7 single layers were calculated with PBE in CP2K 2026.2. The table gives their effective hole mass, effective electron mass and minimum direct gap. Geometry relaxation was done separately, with r2SCAN+D3(BJ).

| crystal | hole mass (mₑ) | electron mass (mₑ) | minimum direct gap (eV) |
|---|---|---|---|
| WMoS4 | 2.5 | 0.38 | 1.8 |
| W2MoS6 | 3.5 | 0.35 | 1.7 |
| WMoSe2S2 | 0.5 | 0.40 | 1.6 |
| WMo2Se3S3 | 0.5 | 0.46 | 1.6 |
| W2TeSe3 | 0.4 | 0.40 | 1.4 |
| Zr2HfSe6 | 0.2 | 0.36 | 1.2 |
| Hf2TiS6 | 0.2 | 0.49 | 0.7 |

WMoS4 has the largest minimum direct gap in the table, 1.8 eV, and Hf2TiS6 the smallest, 0.7 eV. As a rule, the entries with larger minimum direct gaps also show larger effective hole masses.

Compare WMoS4 with W2MoS6: minimum direct gap 1.8 eV and 1.7 eV, effective hole mass 2.5 mₑ and 3.5 mₑ. Here the larger minimum direct gap comes with the smaller effective hole mass. Averaged over the 4 crystals that contain molybdenum, the minimum direct gap is 1.7 eV. The remaining entries average 1.1 eV.